Below you will find 15 point defects in crystals that contain magnesium. Their gap between filled and empty levels and maximum shift of a host atom were computed with PBE in GPAW 26.7.0.

```
crystal      crystal structure                                               defect  gap between filled and empty levels (eV)  max. shift of a host atom (Å)
Mg2SiGeN4                   Pc                  Ge-on-Si antisite, cell of 32 atoms                                       3.2                          0.112
MgZn2O3                 P6_3mc                     O interstitial, cell of 37 atoms                                       1.5                          0.794
MgZn3O4                  Pm-3m  O vacancy (next to 2 Mg and 4 Zn), cell of 31 atoms                                       1.4                          0.127
Mg3Cd3Te5Se               P3m1           Te vacancy (site 1 of 5), cell of 35 atoms                                       1.0                          1.107
Mg2ZnO3                  P-3m1           O vacancy (next to 6 Mg), cell of 23 atoms                                       0.9                          0.016
MgCd3Te4                  P3m1                  Cd-on-Mg antisite, cell of 32 atoms                                       0.9                          0.046
Mg2SnPb3S6                P3m1           Mg vacancy (site 1 of 2), cell of 35 atoms                                       0.5                          0.364
Mg3ZnF8                   Pmmm            F vacancy (site 2 of 4), cell of 35 atoms                                       0.3                          0.165
Mg2Si             antifluorite                    Li interstitial, cell of 25 atoms                                       0.0                          0.081
MgPb2SeS2                 Immm                         Pb vacancy, cell of 29 atoms                                       0.0                          0.224
MgCdGe2As4                 I-4                  Ge-on-Mg antisite, cell of 32 atoms                                       0.0                          0.073
MgZnO2                  Pmn2_1                         Mg vacancy, cell of 31 atoms                                       0.0                          0.450
MgCu2SnTe4                 I-4           Cu vacancy (site 2 of 2), cell of 31 atoms                                       0.0                          0.128
LiMgH3                     R3c                         Mg vacancy, cell of 69 atoms                                       0.0                          0.398
Mg4SiGeO8                 P3m1           Mg vacancy (site 1 of 2), cell of 27 atoms                                       0.0                          0.165
```

The Te vacancy in Mg3Cd3Te5Se comes out on top in maximum shift of a host atom, at 1.107 Å, while the O vacancy in Mg2ZnO3 sits at the bottom with 0.016 Å. Sorting by gap between filled and empty levels does not bring any clear order into maximum shift of a host atom for this set.